### Calculated outward shift of the neighbours and maximum shift of a host atom for platinum vacancies in crystals that contain platinum

Table lists 15 platinum vacancies in crystals that contain platinum with outward shift of the neighbours and maximum shift of a host atom, calculated with PBEsol in VASP.

```
crystal,crystal structure,defect,mean outward shift of neighbours (Å),max. shift of a host atom (Å)
AlPt3,I4/mcm,"Pt vacancy (site 1 of 2), cell of 31 atoms",-0.05,0.06
Pt,fcc,"Pt vacancy, cell of 26 atoms",-0.06,0.06
FeCo2Ni4Pt,P-4m2,"Pt vacancy, cell of 31 atoms",-0.06,0.07
Pt2Si,Fmmm,"Pt vacancy, +1.2% biaxial strain in the (110) plane, cell of 23 atoms",-0.04,0.07
LiMgPtSn,F-43m,"Pt vacancy, cell of 31 atoms",-0.03,0.07
TiPt3,Cmmm,"Pt vacancy (site 1 of 2), −0.5% biaxial strain in the (110) plane, cell of 31 atoms",-0.05,0.08
Pt6WMo2,C2/m,"Pt vacancy (next to 5 Mo and 7 Pt), cell of 26 atoms",-0.03,0.09
Pd2Pt2SiGe,Pmmm,"Pt vacancy, cell of 23 atoms",-0.03,0.12
K2PtCl6,Fm-3m,"Pt vacancy, cell of 35 atoms",0.05,0.13
Al6Pt3Ir,P3m1,"Pt vacancy (site 2 of 3), cell of 29 atoms",0.01,0.13
PtSb2,Pa-3,"Pt vacancy, cell of 23 atoms",-0.12,0.14
Pt2SiGe,Pmma,"Pt vacancy (next to 2 Ge and 4 Si), cell of 31 atoms",-0.03,0.17
Pt7Sb,Fm-3m,"Pt vacancy (next to 10 Pt and 2 Sb), cell of 31 atoms",-0.06,0.17
PtIrSi2,Cm,"Pt vacancy (site 3 of 3), cell of 31 atoms",-0.07,0.22
NaPt2Se3,P6_3mc,"Pt vacancy (4-fold site), cell of 23 atoms",0.15,1.03
```

Checked outward shift of the neighbours against maximum shift of a host atom: no clear connection in these data.